Calculations with r2SCAN in VASP were carried out for 8 crystals that contain selenium. The table gives the resulting mean nearest-neighbour distance, formation energy and density. The mean atomic mass requires no calculation of the crystal, as it is fixed by the chemical formula. These results do not demonstrate that all of the crystals can be made, and some exist only as hypothetical structures.

```
crystal	structure	mean nearest-neighbour distance (Å)	formation energy (eV/atom)	density (g/cm³)	mean atomic mass (u)
Mg3Zn3Se5O	R32	2.34	-1.097	4.363	56.66
CdCu2SnSe2S2	C2	2.38	-0.486	5.274	72.53
Au2GeSe3	Imm2	2.46	-0.047	7.697	117.25
Cd3SeS2	Cm	2.57	-0.778	5.001	80.05
RhIrSb2Se2	P2_1	2.58	-0.602	9.581	116.10
Cd6Te2Se3S	P3m1	2.66	-0.670	5.467	99.89
AgAu3Se2	R-3m	2.72	0.073	11.578	142.79
Sr2TeSe	R-3m	3.21	-2.192	4.631	95.45
```

As a rule, the crystals whose formation energy is higher are also those whose density is higher. The tendency is not without exceptions. One departure from the trend concerns Mg3Zn3Se5O and Sr2TeSe. With a formation energy of -1.097 eV/atom, Mg3Zn3Se5O lies above Sr2TeSe at -2.192 eV/atom, but its density, 4.363 g/cm³, is lower than that of Sr2TeSe, 4.631 g/cm³. The formation energy ranges from -2.192 eV/atom for Sr2TeSe to 0.073 eV/atom for AgAu3Se2.